## Calculated ionisation energy and minimum direct gap: films with (10-10) faces

The table lists ionisation energy and minimum direct gap for 9 films with (10-10) faces, calculated with LDA in GPAW 26.7.0. Structures: relaxed with PBE prior to these calculations.

| crystal | crystal structure | film | ionisation energy (eV) | minimum direct gap (eV) |
|---|---|---|---|---|
| MgZnO2(10-10) | R-3m | 4.4 Å | 4.538 | 0.88 |
| Si(10-10) | R-3 | 8.9 Å, H-capped | 4.802 | 1.11 |
| SiC(10-10) | wurtzite | 16.1 Å, H-capped | 4.956 | 2.83 |
| CdTe(10-10) | wurtzite | 4.0 Å | 5.636 | 1.58 |
| CdSe(10-10) | wurtzite | 15.2 Å | 5.965 | 0.87 |
| GaN(10-10) | wurtzite | 5.6 Å | 6.060 | 2.06 |
| MgTe(10-10) | wurtzite | 16.0 Å | 6.099 | 2.17 |
| ZnO(10-10) | wurtzite | 11.4 Å | 6.242 | 0.87 |
| AlInS3(10-10) | R-3 | 3.7 Å | 6.532 | 1.77 |

No clear connection between ionisation energy and minimum direct gap is apparent here.